This table holds 10 silicon-doped crystals. The change in volume per atom and distance to the site's neighbours shown for each were calculated with HISS in the unnamed plane-wave code.

```
crystal,crystal structure,defect,change in volume (%),mean distance to neighbours (Å)
RuO2,P4_2/mnm,"Si-doped, cell of 24 atoms",5.394,2.1955
Y2O3,Ia-3,"Si-doped, cell of 40 atoms",2.295,2.5017
In7As4P3,R3,"Si-doped, cell of 28 atoms",0.646,2.5553
InAs,rock salt,"Si-doped, cell of 32 atoms",0.079,2.8395
AlCuPt2,P4/mmm,"Si-doped, cell of 32 atoms",-0.259,2.6728
BaMgAgGe2,I-4m2,"Si-doped, cell of 25 atoms",-0.471,2.6682
Pd,fcc,"Si-doped, cell of 27 atoms",-0.910,2.6944
Sc6In2O,Fm-3m,"Si-doped, cell of 36 atoms",-1.556,3.0409
Zn2Sn2Sb3As,C2,"Si-doped, cell of 32 atoms",-1.709,2.5536
ZnSnAs2,I-42d,"Si-doped, cell of 32 atoms",-1.938,2.3859
```

Of all entries, Si-doped RuO2 has the largest change in volume per atom, at 5.394 %, and Si-doped ZnSnAs2 the smallest, at -1.938 %. Change in volume per atom does not follow distance to the site's neighbours here in any way I can make out. Averaged over the 3 crystals that contain oxygen, the change in volume per atom is 2.044 %, against -0.652 % for the rest.